### Formation energy and density of states near the Fermi level of crystals of three elements

Calculations with revPBE in VASP were carried out for 8 crystals of three elements, and the resulting formation energy and density of states near the Fermi level are collected in the table.

| crystal | structure | formation energy (eV/atom) | DOS within 0.2 eV of the Fermi level (states/eV per atom) |
|---|---|---|---|
| TiMn2Mo | Heusler | -0.1979 | 0.360 |
| Ni2BrN | P3m1 | 0.3569 | 1.033 |
| HfAgS2 | R3m | -0.8520 | 0.444 |
| Hf3TiN4 | Pm-3m | -1.5742 | 0.405 |
| ZrAgS2 | R3m | -0.8933 | 0.436 |
| Ti3InC | Pm-3m | -0.5638 | 0.714 |
| TiRuP | P-62m | -0.9920 | 0.771 |
| ZrRuP | P-62m | -1.0959 | 0.643 |

The values of density of states near the Fermi level show no clear dependence on formation energy here. The highest density of states near the Fermi level in the table is found for Ni2BrN (1.033 states/eV per atom), and the lowest density of states near the Fermi level for TiMn2Mo (0.360 states/eV per atom).